We ran PBEsol calculations in the unnamed plane-wave code for 6 crystals of four elements and report their longitudinal speed of sound, basal-plane Drude plasma energy and c-axis product of resistivity and mean free path in the following table.

\begin{tabular}{lrrr}
\hline
crystal & longitudinal speed of sound (km/s) & basal-plane Drude plasma energy (eV) & c-axis product of resistivity and mean free path (×10⁻¹⁶ Ω m²) \\
\hline
ZrMo2CN2 (P3m1) & 7.41 & 5.919 & 20.7 \\
HfNbWC3 (P3m1) & 6.95 & 4.646 & 12.7 \\
Al3CoNiRu (P3m1) & 6.90 & 4.339 & 14.3 \\
TaWMoP3 (P3m1) & 6.33 & 4.225 & 10.8 \\
TaMoAsC (P3m1) & 6.21 & 2.714 & 17.9 \\
NbCuRhRu (P4mm) & 5.84 & 4.314 & 23.6 \\
\hline
\end{tabular}

ZrMo2CN2 has the highest longitudinal speed of sound in the table, 7.41 km/s, and NbCuRhRu the lowest, 5.84 km/s. The longitudinal speed of sound and the basal-plane Drude plasma energy broadly follow each other in this table: where one is higher, the other is mostly higher. Compare TaWMoP3 and NbCuRhRu: TaWMoP3 has a higher longitudinal speed of sound, 6.33 km/s against 5.84 km/s, and still its basal-plane Drude plasma energy of 4.225 eV is lower than the 4.314 eV of NbCuRhRu. The 3 crystals that contain carbon have a mean longitudinal speed of sound of 6.86 km/s, the others one of 6.36 km/s.